This page collects calculated transverse speed of sound, shear modulus, maximum zone-centre phonon frequency without LO shift and formation energy for 7 crystals of four elements. The calculations used PBEsol in the unnamed plane-wave code.

| crystal | structure | transverse speed of sound (km/s) | shear modulus (GPa) | max. phonon at Γ, no LO shift (cm⁻¹) | formation energy (eV/atom) |
|---|---|---|---|---|---|
| Ag2HgSiTe4 | I-42m | 1.5 | 14.6 | 339.2 | −0.064 |
| Zn5CdTe3Se3 | P3m1 | 1.9 | 20.6 | 228.6 | −0.477 |
| Zn2AlAgTe4 | I-42m | 1.9 | 20.8 | 308.8 | −0.345 |
| GaIn5SbAs5 | P3m1 | 2.1 | 25.4 | 241.1 | −0.152 |
| Mg2HfTiO6 | P4/mmm | 4.0 | 83.1 | 902.9 | −2.586 |
| VMo4Si2Ge | I4/mcm | 3.8 | 123.2 | 409.9 | −0.420 |
| TiNbSi3Ge | C2 | 4.7 | 125.2 | 402.3 | −0.608 |

- Where the transverse speed of sound is higher, the shear modulus is usually higher too.
- Compare Mg2HfTiO6 (transverse speed of sound 4.0 km/s, shear modulus 83.1 GPa) with VMo4Si2Ge (transverse speed of sound 3.8 km/s, shear modulus 123.2 GPa). Here the crystal with the higher transverse speed of sound has the lower shear modulus.
- Among the entries, 3 contain tellurium. Their transverse speed of sound averages 1.8 km/s, while the other crystals average 3.6 km/s.